Computed values of elastic constant C33, longitudinal speed of sound and elastic constant C13 for crystals of two elements

The table lists the elastic constant C33, longitudinal speed of sound and elastic constant C13 of 6 crystals of two elements, calculated with revPBE in SIESTA. The column of mean atomic mass depends only on the formula of each crystal, not on the calculations.

| crystal | mean atomic mass (u) | C33 (GPa) | longitudinal speed of sound (km/s) | C13 (GPa) |
|---|---|---|---|---|
| CdPd (WC type) | 109.4 | 180 | 3.50 | 81.88 |
| CdAu (WC type) | 154.7 | 157 | 2.97 | 79.95 |
| CdAg (WC type) | 110.1 | 129 | 3.31 | 49.65 |
| Ge3C (P-4m2) | 57.5 | 155 | 5.50 | 49.01 |
| SiC (P6_3mc) | 20.0 | 532 | 12.14 | 47.95 |
| SiGe3 (P-4m2) | 61.5 | 112 | 5.55 | 39.13 |

The longitudinal speed of sound is highest for SiC, at 12.14 km/s, and lowest for CdAu, at 2.97 km/s. The longitudinal speed of sound tends to fall as the mean atomic mass rises across the table. Although SiGe3 has a higher mean atomic mass than Ge3C (61.5 u and 57.5 u), its longitudinal speed of sound of 5.55 km/s is higher than the 5.50 km/s of Ge3C. The mean longitudinal speed of sound is 3.26 km/s for the 3 crystals that contain cadmium and 7.73 km/s for the rest.